Crystals that contain lithium, calculated maximum zone-centre phonon frequency without LO shift, density and volume per atom

Listed here are 10 crystals that contain lithium with their maximum zone-centre phonon frequency without LO shift, density and volume per atom. I obtained every value from PET-MAD-S 1.6 calculations run in UPET 0.3.1.

```
crystal            max. phonon at Γ, no LO shift (cm⁻¹)  density (g/cm³)  volume per atom (Å³)
LiGa2Ge (Heusler)                                245.80              5.2                17.627
Li3La (Fm-3m)                                    291.52              2.6                25.399
LiLaW2Se8 (I-4)                                  308.98              5.8                27.109
Li2CdSn (Heusler)                                309.82              5.5                18.406
BaLiAs (P-6m2)                                   345.35              4.4                27.265
Li3In (I4/mmm)                                   362.77              3.1                18.261
Li2CuAs (Heusler)                                391.44              4.8                13.304
LiF (wurtzite)                                   519.68              2.2                 9.881
LiAgH2 (R-3m)                                    940.41              5.1                 9.456
LiBC (P6_3/mmc)                                 1059.91              2.2                 7.533
```

As a rule, a higher maximum zone-centre phonon frequency without LO shift goes with a smaller volume per atom here, with some exceptions. The tendency does not hold for BaLiAs and LiGa2Ge. Although BaLiAs has the higher maximum zone-centre phonon frequency without LO shift, 345.35 cm⁻¹ compared with 245.80 cm⁻¹, its volume per atom of 27.265 Å³ is larger than the 17.627 Å³ of LiGa2Ge.